Crystals of space group I-4m2, effective electron mass and band gap

For 7 crystals of space group I-4m2 I computed the effective electron mass and band gap using LDA as implemented in CP2K. The values are collected below. The crystal structures were relaxed beforehand with PBEsol, not with the method used here. The mean atomic mass is not a result of the calculations. It follows directly from the formula.

```
crystal,electron mass (mₑ),band gap (eV),mean atomic mass (u)
Cd7Se2S5,0.1,0.6,78.9
YSc2InN4,0.3,0.6,43.7
B3AsN2,0.3,0.8,22.6
B3PN2,0.4,1.3,15.2
Mg2Zn3O5,0.2,1.3,32.5
YSc2Ga2N5,0.8,1.8,38.8
Sc2Al4GaBN8,0.8,2.6,24.4
```

Where the effective electron mass is larger, the band gap tends to be larger too, with some exceptions. Compare YSc2InN4 with Mg2Zn3O5: the first has the larger effective electron mass (0.3 mₑ against 0.2 mₑ) and still the smaller band gap (0.6 eV against 1.3 eV). The 3 crystals that contain scandium have a mean effective electron mass of 0.6 mₑ, the others one of 0.2 mₑ.

Calculations like these do not show whether all of these crystals can be made, and some of them exist only on paper.